Set: 15 crystals that contain carbon. Quantities: minimum direct gaps. Source: r2SCAN+D3(BJ) calculations in VASP. Before these calculations, the geometries were relaxed with PBE. The column of mean atomic mass needs no calculation. The formula fixes it.

```
crystal     structure  minimum direct gap (eV)  mean atomic mass (u)
CO2             I-4m2                    8.721                  14.7
Li2CO3           C2/c                    5.887                  12.3
CaCO3            Pnma                    5.366                  20.0
BaCO3            Pnma                    4.802                  39.5
Ca2SiCO6          R32                    4.560                  21.6
SiC          wurtzite                    4.448                  20.0
K2CO3            C2/c                    4.306                  23.0
SiC            P6_3mc                    3.552                  20.0
Al2CS             R3m                    2.179                  24.5
Ag2CO3           C2/c                    1.929                  46.0
Si2C3           I-4m2                    1.899                  18.4
Si3Pb2C5           Cm                    1.333                  55.9
SnC       zinc blende                    0.880                  65.4
SiPbC2            R3m                    0.856                  64.8
SrLi4TeC          R3m                    0.650                  36.4
```

In most cases, where the mean atomic mass is higher, the minimum direct gap is smaller. Not all pairs follow the trend. BaCO3 has a higher mean atomic mass than Si2C3 (39.5 u vs. 18.4 u). Its minimum direct gap is larger, though: 4.802 eV vs. 1.899 eV. Mean minimum direct gap: 5.082 eV for the 7 crystals that contain oxygen, 1.975 eV for the others.